Computed effective electron mass and band gap for a set of crystals that contain aluminium

Calculations with LDA in SIESTA 5.4.2 give the effective electron mass and band gap of the 13 crystals that contain aluminium listed below. The crystal structures had been relaxed with PBE before these calculations. The mean atomic mass in the table follows from the formula alone and needs no calculation.

```json
[
  {"crystal": "YAl5N6", "structure": "P3m1", "electron mass (mₑ)": 0.941, "band gap (eV)": 2.53, "mean atomic mass (u)": 25.7},
  {"crystal": "Sc2AlGaO6", "structure": "R3", "electron mass (mₑ)": 0.609, "band gap (eV)": 4.35, "mean atomic mass (u)": 28.3},
  {"crystal": "ScAlInN3", "structure": "Imm2", "electron mass (mₑ)": 0.508, "band gap (eV)": 1.71, "mean atomic mass (u)": 38.1},
  {"crystal": "Li2AlGaO4", "structure": "C2/m", "electron mass (mₑ)": 0.460, "band gap (eV)": 4.44, "mean atomic mass (u)": 21.8},
  {"crystal": "Al3InO6", "structure": "R32", "electron mass (mₑ)": 0.348, "band gap (eV)": 3.37, "mean atomic mass (u)": 29.2},
  {"crystal": "Cs2Al2SO3", "structure": "R-3m", "electron mass (mₑ)": 0.333, "band gap (eV)": 3.22, "mean atomic mass (u)": 50.0},
  {"crystal": "Sc3Al2N5", "structure": "C2/m", "electron mass (mₑ)": 0.317, "band gap (eV)": 0.39, "mean atomic mass (u)": 25.9},
  {"crystal": "YAlGaN3", "structure": "P3m1", "electron mass (mₑ)": 0.226, "band gap (eV)": 1.67, "mean atomic mass (u)": 37.9},
  {"crystal": "AlGaIn2O6", "structure": "Cm", "electron mass (mₑ)": 0.193, "band gap (eV)": 1.16, "mean atomic mass (u)": 42.2},
  {"crystal": "ScAlIn2N4", "structure": "Pm", "electron mass (mₑ)": 0.189, "band gap (eV)": 1.24, "mean atomic mass (u)": 44.7},
  {"crystal": "ScAlIn2N4", "structure": "Cm", "electron mass (mₑ)": 0.184, "band gap (eV)": 1.22, "mean atomic mass (u)": 44.7},
  {"crystal": "AlGa3InN5", "structure": "R3m", "electron mass (mₑ)": 0.141, "band gap (eV)": 0.91, "mean atomic mass (u)": 42.1},
  {"crystal": "Al4GaInAs4P2", "structure": "Pmm2", "electron mass (mₑ)": 0.099, "band gap (eV)": 1.27, "mean atomic mass (u)": 54.5}
]
```

The largest effective electron mass belongs to YAl5N6 (0.941 mₑ), the smallest effective electron mass to Al4GaInAs4P2 (0.099 mₑ). The mean atomic mass and the effective electron mass tend to move in opposite directions: a higher mean atomic mass usually comes with a smaller effective electron mass.

Compare ScAlInN3 with Sc3Al2N5: a higher mean atomic mass for ScAlInN3 (38.1 u against 25.9 u) comes with a larger effective electron mass (0.508 mₑ against 0.317 mₑ). The trend also fails for Cs2Al2SO3 relative to AlGa3InN5. Although its mean atomic mass is higher (50.0 u versus 42.1 u), Cs2Al2SO3 has an effective electron mass of 0.333 mₑ, which is larger than the 0.141 mₑ of AlGa3InN5. YAl5N6 and Sc3Al2N5 have nearly the same mean atomic mass, 25.7 u and 25.9 u, but clearly different effective electron masses: 0.941 mₑ and 0.317 mₑ. Averaged over the 7 crystals that contain indium, the effective electron mass is 0.237 mₑ. For the remaining crystals it is 0.481 mₑ.